**Films with (001) faces, with calculated net spin moment per atom and density of states near the Fermi level**

Listed here are 12 films with (001) faces together with their net spin moment per atom and density of states near the Fermi level. The values were computed with vdW-DF-cx in SIESTA 5.4.2. The structures used were those relaxed previously with PBEsol, a separate method.

\begin{tabular}{lrrrr}
\hline
crystal & crystal structure & film & net moment per atom (μB) & DOS within 0.2 eV of the Fermi level (states/eV per atom) \\
\hline
Ni5Pd(001) & P2/m & 12.2 Å & 0.63 & 1.774 \\
NiPd3(001) & C2/c & 8.8 Å & 0.42 & 1.716 \\
Ni2Pt(001) & P2/m & 12.5 Å & 0.56 & 1.678 \\
MnCo3(001) & – & 8 Å, Mn at the surface & 1.82 & 1.362 \\
NiCu(001) & C2/m & 4.2 Å & 0.19 & 1.336 \\
AlCo3(001) & – & 8 Å, Al at the surface & 0.96 & 1.210 \\
Co(001) & fcc & 15.6 Å & 1.62 & 1.183 \\
FeCo2(001) & Cmcm & 10.2 Å & 1.86 & 1.146 \\
Co3Cu(001) & – & 8 Å, Cu at the surface & 1.20 & 1.129 \\
FeCo3(001) & – & 8 Å, Fe at the surface & 1.86 & 1.104 \\
Nb4CrN5(001) & I4/mmm & 11.0 Å & 0.30 & 0.490 \\
VO2(001) & P4\_2/mnm & 5.6 Å & 0.33 & 0.472 \\
\hline
\end{tabular}

A plot of the density of states near the Fermi level against the net spin moment per atom for these crystals would show no clear trend.